The values in the table are not measured but calculated: formation energies for 9 crystals that contain tin, obtained with rev-vdW-DF2 in Quantum ESPRESSO 7.5. The mean atomic mass is taken from the formula, not computed in the calculations.

| crystal | formation energy (eV/atom) | mean atomic mass (u) |
|---|---|---|
| Hg3SnTeSe3 (Pm) | -0.0989 | 136 |
| PtSn4Te10 (P-3m1) | -0.1732 | 130 |
| SnTe (zinc blende) | 0.0240 | 123 |
| GeSnBi2Se5 (R3m) | -0.3423 | 112 |
| SnSb2Te2Se2 (R3m) | -0.2409 | 111 |
| SnPbBr4 (P2/m) | -1.0715 | 108 |
| WSnTe2S2 (P3m1) | -0.2522 | 104 |
| Sn8Se5S3 (P1) | -0.5234 | 90 |
| CdSn5S6 (Cmm2) | -0.4357 | 75 |

On the whole, a higher mean atomic mass goes with a higher formation energy in this table. Check SnPbBr4 and CdSn5S6 for yourself. SnPbBr4 has the higher mean atomic mass (108 u, against 75 u for CdSn5S6), yet its formation energy (-1.0715 eV/atom) is lower than that of CdSn5S6 (-0.4357 eV/atom).